**Volume per atom, density, formation energy and effective hole mass of crystals that contain lead: calculated values**

For 12 crystals that contain lead, the volume per atom, density, formation energy and effective hole mass were calculated with PBE, using VASP. The results are collected in the following table. Measured volumes are usually slightly smaller than those from PBE, so the calculated densities tended to be slightly too low.

| crystal | structure | volume per atom (Å³) | density (g/cm³) | formation energy (eV/atom) | hole mass (mₑ) |
|---|---|---|---|---|---|
| Cs2CdPbBr2Cl4 | P4/mmm | 35.598 | 4.1 | -1.470 | 0.4 |
| CsPbI3 | P4/mbm | 50.830 | 4.7 | -1.148 | 0.2 |
| La2SnPbS6 | I4/m | 26.080 | 5.1 | -1.052 | 0.5 |
| PbSbPO6 | P312 | 13.384 | 6.3 | -1.582 | 0.7 |
| CsTlPb2F6 | R3 | 22.531 | 6.4 | -2.325 | 0.7 |
| SrTi2PbO6 | Cmcm | 12.367 | 6.5 | -2.732 | 0.6 |
| ZnCdSnPb2Se5 | Cm | 27.029 | 6.8 | -0.471 | 0.3 |
| TiPb3F10 | Pmmm | 14.079 | 7.2 | -2.583 | 1.6 |
| CaHfTiPbO6 | P-42_1m | 12.794 | 7.4 | -2.835 | 1.5 |
| ScNbPb2O6 | Amm2 | 14.384 | 7.5 | -2.320 | 0.6 |
| BaSn2PbO6 | P4/nbm | 14.377 | 7.8 | -1.768 | 1.0 |
| Ta2PbAs2O9 | I4/mmm | 12.955 | 7.9 | -1.861 | 1.7 |

- The volume per atom and the effective hole mass largely ran against each other: a larger volume per atom usually came with a smaller effective hole mass.
- An exception was found in TiPb3F10 and SrTi2PbO6. Although the volume per atom was larger for TiPb3F10 (14.079 Å³) than for SrTi2PbO6 (12.367 Å³), the effective hole mass of TiPb3F10 was larger: 1.6 mₑ against 0.6 mₑ.
- Crystals that contain titanium, of which there were 3, had a mean effective hole mass of 1.2 mₑ, compared with 0.7 mₑ for all others.
- Of all the crystals listed, Ta2PbAs2O9 had the largest effective hole mass and CsPbI3 the smallest.